For 14 crystals of two elements, density and volume per atom were calculated with PBEsol in VASP 6.6.1 and are tabulated below. Mean atomic masses derive from the chemical formulas, not from the calculations.

| crystal | density (g/cm³) | mean atomic mass (u) | volume per atom (Å³) |
|---|---|---|---|
| NaI (CsCl type) | 3.9 | 75 | 31.80 |
| NaH (Cmcm) | 1.4 | 12 | 14.12 |
| AlO2 (Cmcm) | 3.8 | 20 | 8.58 |
| LaIn (CsCl type) | 7.1 | 127 | 29.53 |
| ZrH (I-4m2) | 5.9 | 46 | 13.03 |
| Si2Ge (P-3m1) | 3.4 | 43 | 20.85 |
| RuS3 (P2_1/m) | 4.7 | 49 | 17.52 |
| TiO2 (R-3m) | 3.1 | 27 | 14.13 |
| Ti3Pt (Pm-3n) | 9.1 | 85 | 15.43 |
| LaZn5 (P6/mmm) | 7.4 | 78 | 17.45 |
| TiSi3 (Fm-3m) | 3.7 | 33 | 14.64 |
| Al2Cu (antifluorite) | 4.1 | 39 | 15.69 |
| SiSe2 (Ibam) | 3.6 | 62 | 28.37 |
| ZnO (P6_3mc) | 5.7 | 41 | 11.83 |

A higher mean atomic mass tends to go with a larger volume per atom. An exception is Ti3Pt: its mean atomic mass is higher than that of Si2Ge (85 u against 43 u), yet its volume per atom is smaller (15.43 Å³ against 20.85 Å³). ZrH likewise departs from the trend relative to TiSi3, combining a higher mean atomic mass (46 u vs. 33 u) with a smaller volume per atom (13.03 Å³ vs. 14.64 Å³).